Here are 12 crystals of space group Pm that contain silver, with their densities as calculated with PBEsol using VASP 6.6.1. The column for mean atomic mass is the exception here: it is read off the formula, not computed. A word of caution: calculations like these do not show that each crystal can be made, and some have never existed outside of paper.

```json
[
  {"crystal": "Mg5Zn5Ag2", "density (g/cm³)": 5.2, "mean atomic mass (u)": 55},
  {"crystal": "LiLu2AgS4", "density (g/cm³)": 5.9, "mean atomic mass (u)": 74},
  {"crystal": "Ag2H2SeO", "density (g/cm³)": 5.9, "mean atomic mass (u)": 52},
  {"crystal": "Ti2Al3Ag3", "density (g/cm³)": 6.4, "mean atomic mass (u)": 63},
  {"crystal": "AlAg", "density (g/cm³)": 6.9, "mean atomic mass (u)": 67},
  {"crystal": "AlNiCu2Ag", "density (g/cm³)": 8.2, "mean atomic mass (u)": 64},
  {"crystal": "LiAg5Sn2", "density (g/cm³)": 9.1, "mean atomic mass (u)": 98},
  {"crystal": "NiCu4AgSn2", "density (g/cm³)": 9.6, "mean atomic mass (u)": 82},
  {"crystal": "In3Ag5", "density (g/cm³)": 9.7, "mean atomic mass (u)": 110},
  {"crystal": "In2Ag2Au3Sb3", "density (g/cm³)": 10.4, "mean atomic mass (u)": 140},
  {"crystal": "In2Ag3Au", "density (g/cm³)": 11.3, "mean atomic mass (u)": 125},
  {"crystal": "Ag3Ir3W4Mo2", "density (g/cm³)": 16.7, "mean atomic mass (u)": 152}
]
```

As a rule, mean atomic mass and density rise together in this table. LiLu2AgS4 and AlNiCu2Ag go against this tendency. LiLu2AgS4 has the higher mean atomic mass (74 u against 64 u), yet its density is lower than that of AlNiCu2Ag: 5.9 g/cm³ compared with 8.2 g/cm³. Although the atoms of LiLu2AgS4 are heavier, it is the less dense of the two, because they take up more room: 20.9 Å³ per atom against 13.0 Å³ for AlNiCu2Ag. Ag3Ir3W4Mo2 tops the list for density with 16.7 g/cm³, while Mg5Zn5Ag2 comes last with 5.2 g/cm³.